A table of band gaps for crystals that contain oxygen

We calculated the band gaps of 10 crystals that contain oxygen with HSE06@PBE in GPAW, and the results are listed below. The crystal structures had been relaxed beforehand with r2SCAN. We did not calculate the mean atomic mass. It is simply worked out from the chemical formula.

```
crystal              band gap (eV)  mean atomic mass (u)
YAlIn2O6 (R3)                3.899                  44.2
ZnSiO3 (Cm)                  2.719                  28.3
BaHfSnPbO6 (P4/mmm)          3.736                  73.8
Mg2ZrPbO6 (Fm-3m)            2.117                  44.3
LaYAl2O6 (P2_1/c)            5.032                  37.8
MgZnO2 (P4mm)                3.799                  30.4
MgZnO2 (R-3m)                4.493                  30.4
K2TeOF4 (Cmcm)               6.542                  37.2
ZrSiGe2O8 (Cmmm)             4.091                  32.7
ZrHfO4 (Cmmm)                5.593                  55.6
```

Of all the crystals in the table, K2TeOF4 has the largest band gap at 6.542 eV, while Mg2ZrPbO6 has the smallest band gap at 2.117 eV. For these crystals, the band gap and the mean atomic mass appear to vary independently of each other. With band gap values of 3.736 eV and 3.799 eV, BaHfSnPbO6 and MgZnO2 (P4mm) are hard to tell apart, but their mean atomic mass of 73.8 u and 30.4 u sets them clearly apart.